Table of computed work function and density of states near the Fermi level for films with (11-20) faces that contain carbon

The table lists the work function and density of states near the Fermi level of 9 films with (11-20) faces that contain carbon. We calculate all values with LDA in VASP 6.6.1. The geometries stem from an earlier relaxation at the PBE level.

| crystal | crystal structure | film | work function (eV) | DOS within 0.2 eV of the Fermi level (states/eV per atom) |
|---|---|---|---|---|
| Y2C(11-20) | R-3m | 3.6 Å | 2.855 | 0.962 |
| LuYC(11-20) | – | 7 Å, Lu at the surface | 3.107 | 0.855 |
| Nb2C(11-20) | CdI2 type | 12.5 Å | 3.688 | 0.573 |
| TaNbC(11-20) | P3m1 | 7.8 Å | 3.797 | 0.642 |
| TiMoC(11-20) | P3m1 | 7.5 Å | 3.836 | 0.799 |
| Mo5P2C3(11-20) | – | 7 Å, P at the surface | 4.769 | 0.582 |
| WSiC2(11-20) | P3m1 | 9.3 Å | 4.852 | 0.353 |
| Mo5Si2C3(11-20) | – | 7 Å, Si at the surface | 4.970 | 0.609 |
| MoSiC2(11-20) | P6_3mc | 4.7 Å | 4.979 | 0.333 |

The work function and the density of states near the Fermi level run in opposite directions: where the work function is larger, the density of states near the Fermi level is usually lower. TiMoC(11-20) and Nb2C(11-20) illustrate a departure: the work function is 3.836 eV for TiMoC(11-20) and 3.688 eV for Nb2C(11-20), but the density of states near the Fermi level of TiMoC(11-20) (0.799 states/eV per atom) is higher than that of Nb2C(11-20) (0.573 states/eV per atom). Averaged over the 3 crystals that contain silicon, the density of states near the Fermi level is 0.432 states/eV per atom. The other crystals give a mean of 0.736 states/eV per atom. The density of states near the Fermi level ranges from 0.333 states/eV per atom for MoSiC2(11-20) to 0.962 states/eV per atom for Y2C(11-20). Although the work function of Mo5Si2C3(11-20) (4.970 eV) is close to that of MoSiC2(11-20) (4.979 eV), their density of states near the Fermi level differs clearly, at 0.609 states/eV per atom and 0.333 states/eV per atom.